The table lists the densities of states near the Fermi level of 7 crystals that contain silver, calculated with PBE in SIESTA 5.4.2. The geometries entering these calculations had been relaxed with PBEsol. The mean atomic mass is not a calculated result but follows directly from the chemical formula.

\begin{tabular}{lrrr}
\hline
crystal & structure & DOS within 0.2 eV of the Fermi level (states/eV per atom) & mean atomic mass (u) \\
\hline
Ti2GaAgO6 & P4/mmm & 0.259 & 37 \\
Al4CuAg & P4/mmm & 0.306 & 47 \\
Ag5Br2N & R-3m & 0.208 & 89 \\
ZrAgGe & I4/mmm & 0.283 & 91 \\
AgPd3 & I4/mmm & 1.240 & 107 \\
AgPdSn & I4/mmm & 0.327 & 111 \\
In2AgAuPd2 & P3m1 & 0.374 & 125 \\
\hline
\end{tabular}

The mean atomic mass mostly increases together with the density of states near the Fermi level. Compared with Ag5Br2N, Ti2GaAgO6 has a higher density of states near the Fermi level (0.259 states/eV per atom against 0.208 states/eV per atom) but a lower mean atomic mass (37 u against 89 u), contrary to the trend.

AgPd3 has the highest density of states near the Fermi level in the table, and Ag5Br2N has the lowest density of states near the Fermi level. The 3 crystals that contain palladium have a mean density of states near the Fermi level of 0.647 states/eV per atom, compared with 0.264 states/eV per atom for the others.